### Worked example: electron affinity and band gap of films that contain tellurium

In this exercise we look at 15 films that contain tellurium. For each one, the electron affinity and band gap were calculated with PBE, using CP2K 2026.2. All crystal structures were first relaxed with PBEsol, and the calculations were then done on those structures.

| crystal | crystal structure | film | electron affinity (eV) | band gap (eV) |
|---|---|---|---|---|
| K4TeSe(11-20) | R-3m | 5.6 Å | 1.72 | 1.8 |
| Y2TeO6(10-11) | R-3 | 19.5 Å | 3.14 | 2.8 |
| ZnCd2Te2S(11-20) | P3m1 | 4.3 Å | 3.18 | 2.3 |
| Pb5Te4Se(110) | I4/mmm | 6.4 Å | 3.23 | 0.8 |
| GaInTe5(100) | I-4 | 7.9 Å | 3.50 | 1.3 |
| Pb3TeSeS(11-20) | P3m1 | 8.7 Å | 3.60 | 1.1 |
| TlBiTe2(11-20) | R-3m | 4.5 Å | 3.64 | 1.0 |
| AgBiTeO(100) | P4/nmm | 8.1 Å | 3.71 | 0.3 |
| Ge2SnTe2Se(11-20) | P3m1 | 4.2 Å | 3.86 | 0.7 |
| GeSn2Te2S(11-20) | P3m1 | 8.4 Å | 3.92 | 0.6 |
| Ge4SnTe3Se2(010) | Cm | 8.2 Å | 3.98 | 0.6 |
| Pb6TeSe2S3(100) | C2/m | 19.2 Å | 4.00 | 0.2 |
| Ge4Sn2Te3Se3(010) | Cm | 18.8 Å | 4.06 | 0.3 |
| RbMo3Te3(0001) | P6_3/m | 9.1 Å | 4.07 | 0.2 |
| ScGe2SbTe5(010) | Cm | 8.9 Å | 4.45 | 0.3 |

- The largest electron affinity in the table belongs to ScGe2SbTe5(010) (4.45 eV). The smallest belongs to K4TeSe(11-20) (1.72 eV).
- Now compare electron affinity with band gap. On the whole, the crystals with a larger electron affinity are the ones whose band gap is smaller.
- A departure from this is found for Ge4SnTe3Se2(010) and AgBiTeO(100). Although the electron affinity of Ge4SnTe3Se2(010) is larger (3.98 eV versus 3.71 eV), its band gap is larger (0.6 eV versus 0.3 eV).
- The electron affinity alone does not settle the band gap. For ZnCd2Te2S(11-20) and Pb5Te4Se(110), the electron affinity is 3.18 eV and 3.23 eV, nearly equal, but the band gap is 2.3 eV and 0.8 eV.
- Among the crystals, 5 contain germanium. Their electron affinity averages 4.05 eV, and that of the other crystals averages 3.38 eV.